The numbers below are calculated, not measured. They give density, formation energy and volume per atom for 13 crystals of three elements, from MACE-MPA-0 runs in MACE 0.3.16. I didn't calculate the mean atomic mass. It's taken from the formula of each crystal.

| crystal | structure | density (g/cm³) | mean atomic mass (u) | formation energy (eV/atom) | volume per atom (Å³) |
|---|---|---|---|---|---|
| ZrHfO4 | P2_1/m | 7.642 | 55.6 | -3.61 | 12.09 |
| YNbO4 | P2_1/c | 4.992 | 41.0 | -3.17 | 13.63 |
| ZrSO | P4/nmm | 5.535 | 46.4 | -2.51 | 13.93 |
| KTiO3 | P4mm | 2.880 | 27.0 | -2.41 | 15.56 |
| TaBiO4 | I4_1/a | 9.208 | 75.7 | -2.38 | 13.64 |
| Ba3PdO4 | I4/mmm | 6.336 | 72.8 | -2.09 | 19.08 |
| Zr2N2O | I4/mmm | 4.115 | 45.3 | -2.07 | 18.28 |
| ZnGeO2 | P4/nmm | 4.755 | 42.5 | -1.21 | 14.84 |
| SrCaSb | I4/mmm | 3.970 | 83.2 | -0.92 | 34.78 |
| SrLi4P2 | R-3m | 2.346 | 25.3 | -0.84 | 17.93 |
| GdPtSn2 | P4/mmm | 10.822 | 147.4 | -0.62 | 22.62 |
| CeNi4Ge | Cmmm | 8.685 | 74.6 | -0.49 | 14.26 |
| BeSiAs2 | I-42d | 4.005 | 46.7 | -0.22 | 19.38 |

ZrHfO4 has the smallest volume per atom here, 12.09 Å³. At the other end is SrCaSb, with 34.78 Å³. There is a rough trend. A larger volume per atom mostly comes with a higher formation energy. Compare Ba3PdO4 with CeNi4Ge. Ba3PdO4 has a larger volume per atom (19.08 Å³ against 14.26 Å³). Its formation energy, though, is lower: -2.09 eV/atom against -0.49 eV/atom. Compare Ba3PdO4 and BeSiAs2. Their volumes per atom are close, 19.08 Å³ and 19.38 Å³. Their formation energies, -2.09 eV/atom and -0.22 eV/atom, are clearly apart.